This table gives the change in volume per atom and distance to the site's neighbours of 15 point defects in crystals that contain tungsten as calculated with PET-MAD-S 1.6 in UPET.

| crystal | crystal structure | defect | change in volume (%) | mean distance to neighbours (Å) |
|---|---|---|---|---|
| Al10WMo | P312 | 10% Pb | 7.5 | 2.8941 |
| CaWO4 | I4_1/a | S-doped, cell of 24 atoms | 5.6 | 2.2042 |
| W6MoN7 | P-6m2 | 4.76% Cl | 3.3 | 2.4778 |
| W2Si3Ge | P2/m | Sb-doped, cell of 24 atoms | 2.4 | 2.7321 |
| RuWO5 | Amm2 | 10% F | 1.5 | 2.1375 |
| TiW7 | Cmmm | 14.3% Ta | 1.4 | 2.7875 |
| WMo2Si6 | C222 | 25% Ta | 1.1 | 2.6332 |
| WMo7N8 | Pmm2 | Ta-doped, cell of 32 atoms | 0.7 | 2.2389 |
| W3Mo2P3C2 | P3m1 | 16.7% Ta | 0.6 | 2.3857 |
| Ta2NbW5 | P2/m | 12.5% Hf | 0.5 | 2.8356 |
| HfNbWC3 | P3m1 | 3.7% N | 0.2 | 2.3404 |
| AlOs2W | Heusler | Ge-doped, cell of 32 atoms | 0.1 | 2.6509 |
| TiAl2W3C2 | P-3m1 | 8.33% O | -0.4 | 2.1465 |
| Ti2AlW2C3 | P3m1 | 25% Ge | -0.5 | 2.8998 |
| VWC2 | Pmm2 | 25% Cr | -1.2 | 2.1145 |

No crystal here exceeds Al10WMo with 10% Pb in change in volume per atom, which reaches 7.5 %, and none falls below VWC2 with 25% Cr, which comes to -1.2 %. Between the distance to the site's neighbours and the change in volume per atom, no consistent trend can be seen here.